# Crystals of space group I-4m2 that contain oxygen compared by effective electron mass and minimum direct gap

We calculate the effective electron mass and minimum direct gap of 7 crystals of space group I-4m2 that contain oxygen with r2SCAN in VASP and collect the values in the table below. Before these calculations, PBEsol relaxes the crystal structures. Unlike the other columns, the mean atomic mass follows directly from the formula. Calculations of this kind do not show whether all of these crystals can be made, and some of them exist only on paper.

```
crystal	electron mass (mₑ)	mean atomic mass (u)	minimum direct gap (eV)
ZrHfGe2O8	0.52	45	4.9
ZrHf2SiO8	0.61	50	4.9
HfSiO4	1.51	45	4.6
Hf2SiSnO8	0.57	53	4.2
SnSiO4	0.32	35	3.4
LaV2InO8	1.87	40	2.9
LiCr4SbO8	0.82	33	1.9
```

Crystals with a larger minimum direct gap mostly have a higher mean atomic mass as well. ZrHfGe2O8 and Hf2SiSnO8 go against this tendency: ZrHfGe2O8 has the larger minimum direct gap (4.9 eV against 4.2 eV), yet its mean atomic mass is lower (45 u against 53 u). Averaged over the 4 crystals that contain hafnium, the minimum direct gap is 4.7 eV. The remaining crystals average 2.7 eV.